I ran 12 crystals that contain tantalum through VASP at the rSCAN level. The table gives their minimum direct gaps. All crystal structures come from an earlier relaxation with PBE. The mean atomic mass only depends on the formula. It isn't one of the calculated values. The calculations say nothing about whether each crystal can be made. Some of them exist only on paper.

```
crystal            mean atomic mass (u)  minimum direct gap (eV)
TaVO5 (I4mm)                      44.56                    0.384
TaNbO5 (I4mm)                     50.55                    1.675
KNaTaNbO6 (Pmmm)                  43.19                    2.222
KNaTa2O6 (P4/mmm)                 52.00                    2.749
LaTi2TaO8 (I-4m2)                 45.30                    3.021
TaAlO4 (I4_1md)                   45.32                    3.112
YTaO4 (P-4m2)                     55.64                    3.204
Ta2O5 (Cmmm)                      63.13                    3.207
LuTaO4 (P-4m2)                    69.99                    3.235
ScTaO4 (P-4m2)                    48.32                    3.294
LaTaSi2O8 (I-4m2)                 42.00                    3.469
Li2TaNbO6 (R3)                    38.37                    4.535
```

Of all these crystals, Li2TaNbO6 has the largest minimum direct gap and TaVO5 the smallest. The values are 4.535 eV and 0.384 eV. In this set, mean atomic mass and minimum direct gap look unrelated.